# Computed formation energy, density and mean nearest-neighbour distance of crystals that contain hafnium

Covered here: 10 crystals that contain hafnium, each with its formation energy, density and mean nearest-neighbour distance as calculated by PBE in VASP 6.6.1.

| crystal | structure | formation energy (eV/atom) | density (g/cm³) | mean nearest-neighbour distance (Å) |
|---|---|---|---|---|
| HfW3O8 | P1 | -2.021 | 11.0 | 2.05 |
| HfTa2Nb4N7 | C2/m | -1.110 | 10.9 | 2.18 |
| Zr2HfCN2 | Cmcm | -1.528 | 9.0 | 2.29 |
| ZrHfCo4Ge4 | Cmmm | -0.445 | 9.0 | 2.44 |
| Hf2Ti3N5 | I4/mmm | -1.723 | 9.0 | 2.12 |
| HfFeO3 | R-3 | -2.399 | 7.9 | 2.06 |
| HfCd2SnO6 | I4/m | -1.882 | 7.9 | 2.13 |
| ZrHfNb2O8 | C222 | -2.956 | 5.8 | 2.06 |
| Zr2HfS6 | Immm | -1.254 | 5.0 | 2.69 |
| HfMo2SnS8 | C2/m | -0.710 | 4.7 | 2.45 |

Across the table, mean nearest-neighbour distance mostly increases along with formation energy, so a higher formation energy tends to mean a larger mean nearest-neighbour distance. Consider ZrHfCo4Ge4 and Zr2HfS6. Although the formation energy of ZrHfCo4Ge4 is higher (-0.445 eV/atom against -1.254 eV/atom), its mean nearest-neighbour distance is smaller: 2.44 Å against 2.69 Å. ZrHfCo4Ge4 has the highest formation energy in the table, at -0.445 eV/atom, and ZrHfNb2O8 the lowest, at -2.956 eV/atom. PBE usually gives volumes slightly larger than measured, and so densities slightly too low.